All values in the table below are results of calculations with LDA in GPAW. They give the elastic constant C11 and Poisson's ratio of 11 crystals of the Cu3Au type.

```
crystal,C11 (GPa),Poisson's ratio
Pd3Pb,233.6,0.351
AgMo3,322.7,0.322
TaRh3,484.2,0.258
NiW3,358.2,0.364
BaIn3,68.4,0.250
CuAu3,224.2,0.405
Mg3Ni,85.8,0.283
ScPd3,252.3,0.319
LiAu3,178.8,0.376
LuPd3,237.6,0.319
Pd3Sn,265.9,0.339
```

No systematic dependence of the Poisson's ratio on the elastic constant C11 can be discerned among the crystals listed. The elastic constant C11 ranges from 68.4 GPa for BaIn3 to 484.2 GPa for TaRh3.